Calculations with Stillinger-Weber in LAMMPS 22 Jul 2025 give the transverse speed of sound, Poisson's ratio and elastic constant C44 shown here. The set holds 11 crystals that contain selenium. The formula fixes the mean atomic mass. It is not an output of the calculations.

| crystal | transverse speed of sound (km/s) | Poisson's ratio | C44 (GPa) | mean atomic mass (u) |
|---|---|---|---|---|
| Hg3TeSe2 (P6_3mc) | 1.418 | 0.344 | 15.29 | 147.9 |
| Cd2Hg6Te6SeS (R3m) | 1.512 | 0.333 | 15.76 | 144.1 |
| Zn6CdTe4Se3 (R3m) | 2.133 | 0.323 | 21.23 | 89.4 |
| Cd6Te3Se2S (P3m1) | 2.086 | 0.279 | 23.45 | 103.9 |
| Zn4Te3Se (P3m1) | 2.152 | 0.323 | 23.62 | 90.4 |
| Zn5Cd2Se7 (R3m) | 2.331 | 0.295 | 24.15 | 78.9 |
| ZnSe (P6_3mc) | 2.267 | 0.311 | 25.10 | 72.2 |
| Cd2HgSe2S (P3m1) | 2.133 | 0.278 | 25.77 | 102.6 |
| Zn4Te3Se (I-42m) | 2.150 | 0.324 | 30.37 | 90.4 |
| Zn2Cd4SeS5 (P3m1) | 2.782 | 0.278 | 32.74 | 68.3 |
| Cd3Hg2SeS4 (I-4m2) | 2.280 | 0.275 | 35.79 | 94.6 |

The highest Poisson's ratio belongs to Hg3TeSe2 (0.344). The lowest Poisson's ratio belongs to Cd3Hg2SeS4 (0.275). Crystals with a higher Poisson's ratio mostly have a lower elastic constant C44. The trend is not strict. Not every crystal fits. Zn4Te3Se (I-42m) has a higher Poisson's ratio than Cd6Te3Se2S (0.324 against 0.279), but a higher elastic constant C44 (30.37 GPa against 23.45 GPa). By Poisson's ratio, Zn6CdTe4Se3 and Zn4Te3Se (I-42m) are almost equal (0.323 and 0.324). By elastic constant C44, they are not: 21.23 GPa against 30.37 GPa. The 6 crystals that contain tellurium have a mean Poisson's ratio of 0.321. The others average 0.287.